**Crystals that contain magnesium: calculated density and volume per atom**

Calculations with PBE in the unnamed plane-wave code provided the density and volume per atom of 15 crystals that contain magnesium, which are listed in the table below. Unlike the other columns, the mean atomic mass is obtained from the formula rather than from the calculations.

| crystal | density (g/cm³) | mean atomic mass (u) | volume per atom (Å³) |
|---|---|---|---|
| MgTe5 (P-6m2) | 3.9 | 110 | 47.4 |
| MgI (wurtzite) | 3.4 | 76 | 36.9 |
| MgZn2Te3 (P3m1) | 4.8 | 90 | 31.1 |
| MgZnBeCdTe4 (P1) | 4.9 | 90 | 30.3 |
| MgRe (zinc blende) | 6.5 | 105 | 26.7 |
| LaMg6Sb (Amm2) | 3.3 | 51 | 25.9 |
| SrMg6Mo (P4/mmm) | 2.9 | 41 | 23.5 |
| MgS (P3m1) | 2.0 | 28 | 23.1 |
| MgS (wurtzite) | 2.0 | 28 | 23.1 |
| Mg3ZnS4 (I-42m) | 2.5 | 33 | 22.4 |
| MgBe (P4mm) | 1.2 | 17 | 22.2 |
| Mg3Cd2S5 (I4/mmm) | 4.0 | 46 | 19.2 |
| MgGeC2 (P6_222) | 2.9 | 30 | 17.5 |
| MgZr2N2 (P4/mmm) | 4.8 | 47 | 16.1 |
| MgHgO2 (P-4m2) | 7.1 | 64 | 15.0 |

Among these crystals, MgHgO2 has the highest density, at 7.1 g/cm³, and MgBe the lowest, at 1.2 g/cm³. Crystals with a higher density tend to have a higher mean atomic mass as well. The trend does not hold for MgHgO2 and MgTe5. Although the density of MgHgO2 is higher, at 7.1 g/cm³ compared with 3.9 g/cm³, its mean atomic mass is lower: 64 u against 110 u. Density equals mean atomic mass over volume per atom, so the larger volume per atom of MgTe5, 47.4 Å³ against 15.0 Å³ for MgHgO2, makes it the less dense crystal despite its heavier atoms.